# Crystals of two elements: density of states near the Fermi level, volume per atom and density

Calculations with VASP at the TPSS level furnish the density of states near the Fermi level, volume per atom and density of the 16 crystals of two elements collected in the following table. The mean atomic mass requires no calculation, being determined by the composition.

```
crystal,structure,DOS within 0.2 eV of the Fermi level (states/eV per atom),volume per atom (Å³),density (g/cm³),mean atomic mass (u)
NiSb,P6_3/mmc,0.70,20.82,7.20,90
TiO,C2/m,0.36,10.73,4.94,32
Al3Pt2,P-3m1,0.17,16.10,9.72,94
MoH,P4_2/mmc,0.55,9.46,8.51,48
NbRu,CsCl type,1.60,15.90,10.13,97
Al2Pt,antifluorite,0.39,17.32,7.96,83
LaSi2,I4_1/amd,0.52,21.45,5.03,65
NiIr7,C2/m,1.11,13.94,20.90,176
TiN,zinc blende,0.43,12.15,4.23,31
Nb2C,CdI2 type,0.42,14.24,7.69,66
V3S2,R32,1.17,14.24,5.06,43
PtGe2,Pnnm,0.36,17.85,10.55,113
TaAl3,I4/mmm,0.16,15.70,6.92,65
IrPb,P6/mmm,0.38,21.63,15.33,200
Ti2Ni,antifluorite,1.81,16.18,5.28,51
ZrO,P-62m,0.04,12.89,6.91,54
```

As far as these crystals are concerned, the mean atomic mass and the density of states near the Fermi level seem to vary independently.